For 8 crystals of space group P3m1, the table gives the density, formation energy and mean nearest-neighbour distance as calculated with rSCAN. The calculations were run in VASP. I added the mean atomic mass for comparison. It comes from the formula, not from the calculations.

<table>
<tr><th>crystal</th><th>density (g/cm³)</th><th>formation energy (eV/atom)</th><th>mean atomic mass (u)</th><th>mean nearest-neighbour distance (Å)</th></tr>
<tr><td>LaAlO3</td><td>5.30</td><td>-3.05</td><td>42.78</td><td>2.0261</td></tr>
<tr><td>ZrHfCN</td><td>9.73</td><td>-0.99</td><td>73.93</td><td>2.3206</td></tr>
<tr><td>InAlN2</td><td>5.47</td><td>-0.79</td><td>42.45</td><td>1.9483</td></tr>
<tr><td>AlIn2N3</td><td>5.99</td><td>-0.54</td><td>49.77</td><td>2.0151</td></tr>
<tr><td>SiGe5Sn2</td><td>5.10</td><td>0.08</td><td>78.58</td><td>2.4952</td></tr>
<tr><td>TaSi2B</td><td>7.51</td><td>0.10</td><td>61.98</td><td>2.2765</td></tr>
<tr><td>TaGe2B</td><td>8.16</td><td>0.28</td><td>84.25</td><td>2.2727</td></tr>
<tr><td>TaSn2B</td><td>8.51</td><td>0.51</td><td>107.29</td><td>2.4292</td></tr>
</table>

Of all the crystals here, TaSn2B has the highest formation energy (0.51 eV/atom), while LaAlO3 has the lowest (-3.05 eV/atom). There is a general tendency for the mean atomic mass and the formation energy to rise together, though not in every case. ZrHfCN and AlIn2N3 go against this. The mean atomic mass of ZrHfCN is higher (73.93 u against 49.77 u), but its formation energy is lower than that of AlIn2N3 (-0.99 eV/atom against -0.54 eV/atom).